The 8 crystals that contain germanium in the table below are compared by their maximum zone-centre phonon frequency without LO shift, static permittivity and minimum optical phonon frequency, which were computed with the unnamed plane-wave code at the r2SCAN level. The column for mean atomic mass follows from the formula alone and is therefore not a calculated result.

| crystal | structure | max. phonon at Γ, no LO shift (cm⁻¹) | static relative permittivity | min. optical phonon at Γ (cm⁻¹) | mean atomic mass (u) |
|---|---|---|---|---|---|
| TaIrGe | half-Heusler | 208.38 | 24.0 | 180.50 | 148.6 |
| HfGeO4 | C2/m | 935.68 | 14.7 | 79.60 | 52.5 |
| Ge3Se4O2 | P1 | 793.75 | 10.4 | 45.92 | 62.9 |
| Si2GeN4 | I-42d | 942.61 | 9.5 | 211.94 | 26.4 |
| Ge3N4 | P31c | 899.91 | 9.2 | 117.93 | 39.1 |
| Ge2N2O | Cmc2_1 | 912.97 | 7.1 | 143.86 | 37.9 |
| Si2GeSnO8 | P1 | 1151.80 | 5.0 | 76.65 | 31.3 |
| SiGeO4 | C222_1 | 1120.16 | 4.6 | 64.02 | 27.5 |

In most cases, the crystals with a higher static permittivity are also the ones whose mean atomic mass is higher, so the two properties tend to rise together. When Si2GeN4 and Ge2N2O are compared, the tendency is reversed: Si2GeN4 has the higher static permittivity, 9.5 against 7.1, yet its mean atomic mass is lower, 26.4 u against 37.9 u.